Computed change in volume per atom, distance to the site's neighbours and substitution energy for point defects in crystals that contain cobalt

The change in volume per atom, distance to the site's neighbours and substitution energy of 14 point defects in crystals that contain cobalt were computed at the MACE-MPA-0 level with MACE. The table below gives the results.

```
crystal	crystal structure	defect	change in volume (%)	mean distance to neighbours (Å)	substitution energy (eV)
CoPtSi4	R-3m	Al-doped, cell of 24 atoms	2.880	2.575	2.9
MnCoB4	Pmm2	Ru-doped, cell of 24 atoms	2.574	2.167	0.0
YScCo4B4	P4/mmm	La-doped, cell of 40 atoms	1.651	2.935	0.9
CoSi	P2_13	Zn-doped, cell of 32 atoms	1.429	2.582	2.6
CrAlCo2	Heusler	Mo-doped, cell of 32 atoms	1.248	2.482	0.3
Co3RuSi4	R3	Ge-doped, cell of 32 atoms	0.800	2.632	0.8
FeCo	CsCl type	Al-doped, cell of 32 atoms	0.555	2.526	0.2
Fe4Co3Ni	Im-3m	Zn-doped, cell of 32 atoms	0.530	2.510	0.4
Fe3Co2Ni	P4/mmm	Cu-doped, cell of 24 atoms	0.473	2.511	0.5
CoWP	Pnma	Ni-doped, cell of 24 atoms	0.355	2.262	0.3
Al6Co	R-3m	Ga-doped, cell of 28 atoms	0.325	2.454	0.2
Al4CoNi3	P4/mmm	Fe-doped, cell of 64 atoms	-0.065	2.462	0.3
Co	hcp	Cr-doped, cell of 36 atoms	-0.150	2.487	0.4
Al2CoRh	P4/mmm	Cu-doped, cell of 32 atoms	-0.318	2.540	1.7
```

Of all entries, La-doped YScCo4B4 gave the largest distance to the site's neighbours (2.935 Å) and Ru-doped MnCoB4 the smallest (2.167 Å). Where the substitution energy was higher, the distance to the site's neighbours was usually larger too. Against this, Al-doped CoPtSi4 had a higher substitution energy than La-doped YScCo4B4 (2.9 eV and 0.9 eV), while its distance to the site's neighbours was smaller (2.575 Å and 2.935 Å). Only neutral defects were considered, and the pure elements served as the reservoirs for exchanged atoms.